# Crystals that contain calcium: band gaps

For 9 crystals that contain calcium, band gaps as calculated with BLYP using Quantum ESPRESSO. The structures used had been relaxed with PBEsol. The mean atomic mass is not calculated but taken from the formula.

| crystal | structure | mean atomic mass (u) | band gap (eV) |
|---|---|---|---|
| CaMg7O2F12 | Pm | 21.37 | 5.24 |
| Ca3MgOF6 | Pmn2_1 | 24.96 | 4.95 |
| Ca2Mg2OF6 | Pmmn | 23.52 | 4.82 |
| CaZr2PbO6 | Pmm2 | 52.57 | 3.39 |
| CaHf2PbO6 | Pmm2 | 70.03 | 3.39 |
| CaSc2ZrO6 | P2_1/c | 31.72 | 3.32 |
| CaCuBi | half-Heusler | 104.20 | 0.00 |
| CaCuBi | Pnma | 104.20 | 0.00 |
| CaPt5 | P6/mmm | 169.25 | 0.00 |

Crystals with a higher mean atomic mass mostly have a smaller band gap. An exception is CaHf2PbO6: its mean atomic mass is higher than that of CaSc2ZrO6 (70.03 u against 31.72 u), yet its band gap is larger (3.39 eV against 3.32 eV). Crystals that contain oxygen (6 of them) average 4.19 eV in band gap, against 0.00 eV for the others.